Listed below are 10 zinc-doped crystals that contain arsenic together with their change in volume per atom and substitution energy. All values were calculated with SevenNet-0 using SevenNet 0.13.0.

```
crystal      crystal structure                      defect  change in volume (%)  substitution energy (eV)
Al3Ga2AsP4                 R3m  Zn-doped, cell of 30 atoms                  0.29                     0.885
Al5GaSb2As4                 Cm  Zn-doped, cell of 24 atoms                  0.18                     0.291
GaAlAs2                 P4/mmm  Zn-doped, cell of 32 atoms                  0.05                     0.270
Al2GaInAsP3                 Cm  Zn-doped, cell of 48 atoms                  0.02                     0.816
AlGa2As3                P6_3mc  Zn-doped, cell of 36 atoms                  0.01                     0.245
BaSrPd4As4                C2/m  Zn-doped, cell of 30 atoms                 -0.15                     0.123
AlIn2Sb2As                P3m1  Zn-doped, cell of 24 atoms                 -0.45                     0.118
In7As6P                     R3  Zn-doped, cell of 28 atoms                 -1.71                    -0.148
In2SbAs                    R3m  Zn-doped, cell of 28 atoms                 -2.22                     0.007
Ga2InAs2P                 P3m1  Zn-doped, cell of 24 atoms                 -2.28                    -0.190
```

Among the listed crystals, the change in volume per atom is largest for Zn-doped Al3Ga2AsP4, at 0.29 %, and smallest for Zn-doped Ga2InAs2P, at -2.28 %. Crystals with a higher substitution energy tend to have a larger change in volume per atom as well. This does not hold for every pair. Zn-doped Al2GaInAsP3 has a higher substitution energy than Zn-doped Al5GaSb2As4 (0.816 eV against 0.291 eV), but a smaller change in volume per atom (0.02 % against 0.18 %). A mean change in volume per atom of 0.02 % is found for the 6 crystals that contain aluminium, compared with -1.59 % for the rest. The energies listed are for neutral defects. Atoms removed or added are exchanged with the pure elements.